# Log entry: transverse speed of sound, maximum zone-centre phonon frequency without LO shift and bulk modulus of crystals that contain platinum

The table below lists transverse speed of sound, maximum zone-centre phonon frequency without LO shift and bulk modulus for 12 crystals that contain platinum, all calculated with EAM in LAMMPS.

```
crystal     structure  transverse speed of sound (km/s)  max. phonon at Γ, no LO shift (cm⁻¹)  bulk modulus (GPa)
Fe3Ni4Pt         Pmmm                             2.285                                   304                 164
CoNi2Pt          Pmmm                             2.151                                   294                 196
FeNi2Pt          Pmma                             2.024                                   290                 182
Co2NiPt          C2/m                             2.085                                   289                 194
CoNi2Pt          P2/m                             2.221                                   289                 201
AlAgPt2W12       P2/m                             2.765                                   288                 293
NiCu2Pt            Cm                             2.112                                   285                 175
Co2NiPt          Cmmm                             2.147                                   284                 195
CoNiPt           P2/m                             1.932                                   279                 200
FeCo5Pt6         Cmmm                             1.989                                   243                 232
AgPt             R-3m                             1.834                                   186                 190
PdPt3            R-3m                             1.815                                   184                 273
```

There is a general tendency for a higher maximum zone-centre phonon frequency without LO shift to come with a higher transverse speed of sound. CoNi2Pt (Pmmm) and AlAgPt2W12 don't fit this. The maximum zone-centre phonon frequency without LO shift of CoNi2Pt (Pmmm) is higher (294 cm⁻¹ vs. 288 cm⁻¹), but its transverse speed of sound of 2.151 km/s is lower than the 2.765 km/s of AlAgPt2W12. Likewise for FeNi2Pt and Co2NiPt (Cmmm): with 290 cm⁻¹ against 284 cm⁻¹, FeNi2Pt has the higher maximum zone-centre phonon frequency without LO shift, yet FeNi2Pt is the one whose transverse speed of sound is lower (2.024 km/s vs. 2.147 km/s). The transverse speed of sound of AlAgPt2W12 is highest in the table at 2.765 km/s, while that of PdPt3 is lowest at 1.815 km/s.